### How crystals of three elements compare in electron–phonon coupling constant and phonon-limited resistivity at 300 K

Using the unnamed code and PBEsol, we calculated the electron–phonon coupling constant and phonon-limited resistivity at 300 K for 14 crystals of three elements, and the table shows the results.

```
crystal,electron–phonon coupling λ,resistivity from phonons at 300 K (μΩ cm)
Hf2Nb2C3 (I4/mmm),0.81,50
ZrNbC2 (Pmmn),0.66,23
Ti3TaC4 (Pm-3m),0.37,14
TaVN (P3m1),0.36,15
CuAg2Sn (I-4m2),0.33,9
YIr2Si2 (I4/mmm),0.32,18
AlRu2Si (P4/mmm),0.31,7
TiTaAl4 (Amm2),0.30,17
ScRh3B (Pm-3m),0.29,25
Ti6Si2Ge (P-62m),0.28,39
ZrTi2C3 (P-3m1),0.20,15
Zr2TiC3 (P-3m1),0.19,17
Ti2WSi6 (C222),0.19,15
MgSc3O (Pm-3m),0.18,24
```

Sorting the crystals by phonon-limited resistivity at 300 K does not bring any clear order to their electron–phonon coupling constants.